**Poisson's ratio, Young's modulus and elastic constant C13 of crystals of space group P-4m2**

The table below lists the Poisson's ratio, Young's modulus and elastic constant C13 of 7 crystals of space group P-4m2, all calculated with PET-OMAD-S in UPET 0.3.1.

```
crystal	Poisson's ratio	Young's modulus (GPa)	C13 (GPa)
ZnHg3Te4	0.3489	38	36.47
ZnCd3Te4	0.3343	42	36.23
In4AsP3	0.2936	77	49.44
Al4AsP3	0.2792	104	60.42
GaAl3As4	0.2676	93	50.28
Ga4AsP3	0.2562	109	54.79
SnC3	0.2514	299	145.65
```

The Poisson's ratio is highest for ZnHg3Te4, at 0.3489, and lowest for SnC3, at 0.2514. If we compare two crystals, the one with the higher Poisson's ratio will in most cases have the lower Young's modulus. One exception: Al4AsP3 has a higher Poisson's ratio than GaAl3As4 (0.2792 against 0.2676), while its Young's modulus is higher (104 GPa against 93 GPa). The 4 crystals that contain arsenic have a mean Poisson's ratio of 0.2742, the others one of 0.3115. Along Al4AsP3 0.2792, Ga4AsP3 0.2562, In4AsP3 0.2936, where a single element moves down its group, the Poisson's ratio changes direction on the way.